For 9 films with (100) faces that contain oxygen, the following table gives the work function, mean nearest-neighbour distance and band gap. These values come from calculations with r2SCAN, carried out in the unnamed code.

```
crystal        crystal structure    film  work function (eV)  mean nearest-neighbour distance (Å)  band gap (eV)
Ba2IrO4(100)              I4/mmm   4.0 Å                 2.6                                2.161           0.00
Ca2CuO3(100)                Immm   8.1 Å                 3.4                                2.002           0.00
Ba2Cu3O5(100)               Cmmm   5.9 Å                 3.5                                2.023           0.00
SrCu2O3(100)                Cmmm   9.8 Å                 4.2                                1.992           0.00
TiNbO4(100)                 Cmmm   9.9 Å                 4.7                                1.919           0.00
TiWO4(100)               P-42_1m   9.6 Å                 4.9                                1.885           0.00
RuWO4(100)                  Cmmm  13.6 Å                 5.8                                1.911           0.00
VO2(100)                    Pnma  18.5 Å                 6.0                                1.829           0.00
MgZnO2(100)                 Cmmm   7.9 Å                 6.1                                1.893           0.00
```

As a tendency, the crystals whose work function is larger show a smaller mean nearest-neighbour distance, even if a few do not fit. Ba2Cu3O5(100) and Ca2CuO3(100) run against this tendency. Ba2Cu3O5(100) has the larger work function (3.5 eV against 3.4 eV), while its mean nearest-neighbour distance of 2.023 Å is larger than the 2.002 Å of Ca2CuO3(100).